Degree of spin polarisation near the Fermi level and maximum atomic spin moment of crystals that contain oxygen

For 17 crystals that contain oxygen, the degree of spin polarisation near the Fermi level and maximum atomic spin moment were calculated with LAK using VASP. The results are given in the table. The structures used in these calculations had previously been relaxed with PBE.

| crystal | degree of spin polarisation (%) | max. spin moment of an atom (μB) |
|---|---|---|
| TaFeSn2O6 (P4/mmm) | 20.48 | 4.2 |
| MnWO4 (Cmmm) | 55.72 | 4.1 |
| TiTaO4 (P-4m2) | 81.41 | 0.8 |
| YTiO3 (P3m1) | 100.00 | 0.9 |
| BaRu2PbO6 (Imm2) | 83.74 | 1.4 |
| NbFePb2O6 (P4/mmm) | 32.25 | 4.2 |
| BaSrMgReO6 (F-43m) | 100.00 | 1.0 |
| NbRuO4 (Cmmm) | 71.23 | 1.0 |
| KTaFeBiO6 (P4mm) | 46.82 | 3.8 |
| BaSrRu2O6 (P4/mmm) | 66.82 | 1.4 |
| BaCaFe2O6 (P4/mmm) | 87.62 | 3.6 |
| Y2AlFeO6 (Fm-3m) | 100.00 | 0.9 |
| ZnCuO2 (P-4m2) | 98.77 | 0.6 |
| TaCrS2O2 (Cmmm) | 40.37 | 2.8 |
| ZrRuPb2O6 (R3m) | 100.00 | 1.5 |
| TaFePb2O6 (P4/mmm) | 35.02 | 4.2 |
| Ni2TeO (P2_1/m) | 56.83 | 1.3 |

A similar degree of spin polarisation near the Fermi level does not imply a similar maximum atomic spin moment, as seen for MnWO4 (55.72 %, 4.1 μB) and Ni2TeO (56.83 %, 1.3 μB). With some exceptions, the crystals with a higher degree of spin polarisation near the Fermi level are those with a smaller maximum atomic spin moment. Although the degree of spin polarisation near the Fermi level of ZrRuPb2O6 (100.00 %) is higher than that of TiTaO4 (81.41 %), the maximum atomic spin moment of ZrRuPb2O6 (1.5 μB) is larger than that of TiTaO4 (0.8 μB). The same deviation occurs for BaCaFe2O6 relative to Ni2TeO. The higher degree of spin polarisation near the Fermi level belongs to BaCaFe2O6 (87.62 % vs. 56.83 %), but its maximum atomic spin moment is larger (3.6 μB vs. 1.3 μB). For the 5 crystals that contain tantalum, the mean degree of spin polarisation near the Fermi level is 44.82 %. For the remaining crystals it is 79.41 %.